## Density of states near the Fermi level and maximum atomic spin moment calculated for films that contain cobalt

What follows is a table of 13 films that contain cobalt. The density of states near the Fermi level and maximum atomic spin moment given for each were calculated in SIESTA 5.4.2 with AM05. All crystal structures were first relaxed with a different method, namely PBEsol, and then used in these calculations.

```
crystal         crystal structure                     film  DOS within 0.2 eV of the Fermi level (states/eV per atom)  max. spin moment of an atom (μB)
Co5Pd(110)                 P4/mmm                    7.2 Å                                                      1.227                               1.9
FeCo2Ni3(110)                P4mm                    3.5 Å                                                      1.425                               3.0
Al2Co(11-20)                P-3m1                    6.9 Å                                                      0.857                               1.1
CoGe(110)               CsCl type                   10.2 Å                                                      0.732                               0.5
CoPt(001)                    Pmma                    4.6 Å                                                      1.230                               2.0
CoCu(100)                    C2/m                    8.1 Å                                                      0.958                               1.6
CoAu(111)                       –   8 Å, Au at the surface                                                      0.422                               1.6
CoNi(10-10)                  R-3m                    3.5 Å                                                      1.457                               1.9
Fe2Co(010)                   Fmmm                    4.0 Å                                                      0.857                               2.7
MnCo(001)                       –   8 Å, Mn at the surface                                                      1.968                               2.4
Fe2Co3Ni3(111)                  –   8 Å, Co at the surface                                                      1.010                               2.8
CoNi2Si3(010)                   –  10 Å, Co at the surface                                                      0.425                               0.1
CoPd(111)                       –   8 Å, Pd at the surface                                                      0.869                               1.7
```

As a broad tendency, the crystals with the higher density of states near the Fermi level are also those with the larger maximum atomic spin moment, but the tendency admits exceptions. The tendency does not hold for CoNi(10-10) and Fe2Co3Ni3(111). Here the crystal with the higher density of states near the Fermi level, CoNi(10-10) (1.457 states/eV per atom against 1.010 states/eV per atom), has the smaller maximum atomic spin moment: 1.9 μB against 2.8 μB. A similar density of states near the Fermi level does not mean a similar maximum atomic spin moment, as CoAu(111) and CoNi2Si3(010) show. Their density of states near the Fermi level is 0.422 states/eV per atom and 0.425 states/eV per atom, their maximum atomic spin moment 1.6 μB and 0.1 μB.